## Crystals that contain germanium and their calculated minimum direct gaps

For 17 crystals that contain germanium, the minimum direct gaps were calculated with PBE, using Elk 10.4.9, and the results are collected in the table. Before these calculations, the crystal structures had been relaxed with PBEsol. The mean atomic mass in the table is not a calculated result but follows directly from the formula.

```
crystal           structure  mean atomic mass (u)  minimum direct gap (eV)
GeSnSeS                 R3m                 75.59                     0.18
GeS                     R3m                 52.34                     0.31
GeC                wurtzite                 42.32                     2.96
BaAlGeH                P3m1                 59.49                     1.20
TiNiGe         half-Heusler                 59.73                     1.40
Si3GeC4                P3m1                 25.62                     3.30
RbGeI3     cubic perovskite                107.76                     0.33
HfGeO4                I-4m2                 52.52                     3.43
ZnGeN2                 R-3m                 41.51                     1.10
Si3Ge                 P-4m2                 39.22                     0.63
GeO2                 rutile                 34.88                     1.62
HfTiGe2O6             Fm-3m                 46.76                     1.77
Si2Ge3Sn              I-4m2                 65.46                     0.21
GeTe              rock salt                100.11                     0.19
Si2GeSnO8              Immm                 31.29                     2.50
Si3GeSn2              I-4m2                 65.72                     0.26
ZrNiGe         half-Heusler                 74.18                     1.02
```

In the minimum direct gap column, the top value is found for HfGeO4 and the bottom value for GeSnSeS, 3.43 eV and 0.18 eV respectively. The minimum direct gap and the mean atomic mass move mostly in opposite directions: a larger minimum direct gap usually goes with a lower mean atomic mass. Compare HfGeO4 with Si3Ge: although HfGeO4 has the larger minimum direct gap, 3.43 eV as opposed to 0.63 eV, its mean atomic mass (52.52 u) is higher than that of Si3Ge (39.22 u). A further exception is GeC: its minimum direct gap of 2.96 eV is larger than that of GeO2 (1.62 eV), yet its mean atomic mass of 42.32 u is higher than that of GeO2, which is 34.88 u. If only the 4 crystals that contain oxygen are taken, the mean minimum direct gap is 2.33 eV. For the crystals that remain it is 1.01 eV.